Calculations with MACE-MPA-0 in MACE 0.3.16 give the maximum zone-centre phonon frequency without LO shift, volume per atom and minimum optical phonon frequency of 6 crystals of space group I4/mmm, collected in the table.

\begin{tabular}{lrrr}
\hline
crystal & max. phonon at Γ, no LO shift (cm⁻¹) & volume per atom (Å³) & min. optical phonon at Γ (cm⁻¹) \\
\hline
Ba2CuSb2O6 & 692.1 & 17.2 & -317.6 \\
TiNbSi4 & 365.0 & 16.5 & -125.5 \\
ThCr2Ge2 & 250.6 & 18.3 & 57.1 \\
SrFePbBi & 172.9 & 28.3 & -48.2 \\
MoPb2 & 137.1 & 22.5 & 87.1 \\
Sn5Te4 & 112.3 & 33.9 & -49.5 \\
\hline
\end{tabular}

The highest maximum zone-centre phonon frequency without LO shift belongs to Ba2CuSb2O6 (692.1 cm⁻¹), the lowest to Sn5Te4 (112.3 cm⁻¹). A larger volume per atom mostly goes with a lower maximum zone-centre phonon frequency without LO shift. Compared with TiNbSi4, Ba2CuSb2O6 has a larger volume per atom, 17.2 Å³ against 16.5 Å³, and nevertheless a higher maximum zone-centre phonon frequency without LO shift, 692.1 cm⁻¹ against 365.0 cm⁻¹. Imaginary phonon frequencies are listed as negative values. Their presence means the structure is not stable in this form.